All entries in the table below, the density, Poisson's ratio and band gap of 7 crystals that contain lutetium, are results of calculations with r2SCAN performed in the unnamed code.

| crystal | structure | density (g/cm³) | Poisson's ratio | band gap (eV) |
|---|---|---|---|---|
| LiLuRhSb | F-43m | 9.693 | 0.2796 | 0.774 |
| LuWO4 | Cmmm | 9.341 | 0.3207 | 0.000 |
| Lu2SeS | P4/mmm | 9.258 | 0.3237 | 0.000 |
| Lu4SeS3 | Pm-3m | 9.093 | 0.3156 | 0.000 |
| LuS | rock salt | 8.928 | 0.3053 | 0.000 |
| LuIn3C3 | P6_3/mmc | 8.252 | 0.2294 | 0.482 |
| KLuTe2 | R-3m | 5.655 | 0.2326 | 1.708 |

The Poisson's ratio spans a range from 0.2294 for LuIn3C3 to 0.3237 for Lu2SeS. Crystals with a larger band gap mostly show a lower Poisson's ratio, even if a few do not follow this pattern. The tendency breaks down for LiLuRhSb and LuIn3C3: LiLuRhSb has the larger band gap of the two (0.774 eV against 0.482 eV), yet its Poisson's ratio (0.2796) is higher than that of LuIn3C3 (0.2294). The 3 crystals that contain sulfur have a mean Poisson's ratio of 0.3149, the others one of 0.2656.